# Calculated formation energy and transverse speed of sound of crystals of space group R3

Using PBEsol in the unnamed plane-wave code, we calculated the formation energy and transverse speed of sound of 12 crystals of space group R3, and the results are collected in the table below.

| crystal | formation energy (eV/atom) | transverse speed of sound (km/s) |
|---|---|---|
| YAl3O6 | -3.1627 | 4.8 |
| ScGaIn2O6 | -2.1706 | 3.4 |
| AlGa2InO6 | -2.1111 | 3.8 |
| TiZn2GeO6 | -2.0168 | 4.0 |
| MgZnGe2O6 | -1.9385 | 3.8 |
| Mg2Zn3CdO6 | -1.7801 | 2.7 |
| Al2GaInS6 | -0.8337 | 3.3 |
| AlGa2InS6 | -0.7052 | 2.9 |
| AlGaIn2S6 | -0.6962 | 2.7 |
| Ru4Si3Ge | -0.5994 | 3.5 |
| AlGaIn2Se6 | -0.5281 | 1.9 |
| Ru4SiGe3 | -0.4055 | 3.1 |

Ru4SiGe3 has the highest formation energy in the table, -0.4055 eV/atom, and YAl3O6 the lowest formation energy, -3.1627 eV/atom. Where the formation energy is higher, the transverse speed of sound is usually lower. The comparison of Ru4Si3Ge with Mg2Zn3CdO6 goes against the trend. With -0.5994 eV/atom to -1.7801 eV/atom, Ru4Si3Ge has the higher formation energy, but with 3.5 km/s to 2.7 km/s, its transverse speed of sound is the higher of the two. Among the 6 crystals that contain oxygen, the mean formation energy comes to -2.1966 eV/atom, whereas the other crystals average -0.6280 eV/atom.